This table covers 8 crystals with the fluorite structure. For each one it gives the Fermi velocity and lattice parameter a. We calculated these with AM05, using VASP.

| crystal | mean Fermi velocity (×10⁵ m/s) | a (Å) |
|---|---|---|
| LuBr2 | 3.6 | 6.812 |
| CoSi2 | 7.6 | 5.303 |
| VO2 | 1.5 | 4.697 |
| LuH2 | 7.2 | 4.968 |
| PtSn2 | 8.9 | 6.446 |
| LuN2 | 3.6 | 5.307 |
| NiSi2 | 6.6 | 5.377 |
| CoMo2 | 3.4 | 5.655 |

The lattice parameter a does not tell us much about the Fermi velocity in this table. There is no clear pattern. The Fermi velocity is highest for PtSn2, at 8.9 ×10⁵ m/s. It is lowest for VO2, at 1.5 ×10⁵ m/s. LuN2 and NiSi2 have almost the same lattice parameter a, 5.307 Å and 5.377 Å. But their Fermi velocity is clearly different: 3.6 ×10⁵ m/s for LuN2 and 6.6 ×10⁵ m/s for NiSi2.